### Computed Poisson's ratio, effective hole mass and electronic permittivity for crystals that contain indium

We calculate Poisson's ratio, effective hole mass and electronic permittivity for 7 crystals that contain indium with PBE, running VASP 6.6.1, and list the results below. The mean atomic mass follows from the formula of each crystal and is no output of the calculations.

```
crystal    structure  Poisson's ratio  hole mass (mₑ)  mean atomic mass (u)  electronic relative permittivity
Sc2AlInO6         R3             0.29           1.671                  32.8                              4.47
ScInGe2O7         C2             0.33           1.561                  37.9                              3.91
Al2InN3       Cmc2_1             0.26           0.613                  35.1                              5.54
Sc2AlInN4       C2/m             0.25           0.661                  36.0                              8.42
InB3N4         P-43m             0.27           0.972                  25.4                              5.64
Sc4InN5         I4/m             0.22           0.432                  36.5                              9.96
NbInPb2O6       Amm2             0.36           0.782                  71.8                              5.62
```

For the Poisson's ratio, NbInPb2O6 leads the table with 0.36, and Sc4InN5 comes last with 0.22. The table shows the electronic permittivity mostly running against the Poisson's ratio: higher Poisson's ratio, lower electronic permittivity.

Compare NbInPb2O6 with Sc2AlInO6: the Poisson's ratio of NbInPb2O6 is higher (0.36 against 0.29), and still its electronic permittivity is higher, at 5.62 against 4.47. Among these crystals, 3 contain oxygen. Their Poisson's ratio averages 0.33, while the rest average 0.25.